**Crystals of space group Pmmn: computed maximum atomic spin moment and mean nearest-neighbour distance**

We calculated the maximum atomic spin moment and mean nearest-neighbour distance of 10 crystals of space group Pmmn. The method was PBEsol, and the program was VASP 6.6.1. The results are in the table. Unlike the other columns, the mean atomic mass was not computed. It was derived from the formula.

| crystal | mean atomic mass (u) | max. spin moment of an atom (μB) | mean nearest-neighbour distance (Å) |
|---|---|---|---|
| V2Se5 | 71 | 0.640 | 2.37 |
| CoSi | 44 | 0.368 | 2.32 |
| LiMnO2 | 23 | 3.378 | 1.93 |
| NaV2O5 | 26 | 0.534 | 1.82 |
| CaMnO2 | 32 | 4.421 | 2.23 |
| AlCo3 | 51 | 1.251 | 2.45 |
| Ni3Pd | 71 | 0.693 | 2.47 |
| CrFeTe2 | 91 | 2.931 | 2.66 |
| NaCoO2 | 28 | 0.565 | 1.95 |
| CoPdSi2 | 55 | 0.374 | 2.36 |

A higher mean atomic mass generally went with a larger mean nearest-neighbour distance. This was a tendency, not a strict rule. An exception appeared with V2Se5. Its mean atomic mass of 71 u exceeded the 51 u of AlCo3. Its mean nearest-neighbour distance of 2.37 Å was nonetheless smaller than that of AlCo3, which was 2.45 Å. The mean nearest-neighbour distance was largest for CrFeTe2 (2.66 Å) and smallest for NaV2O5 (1.82 Å).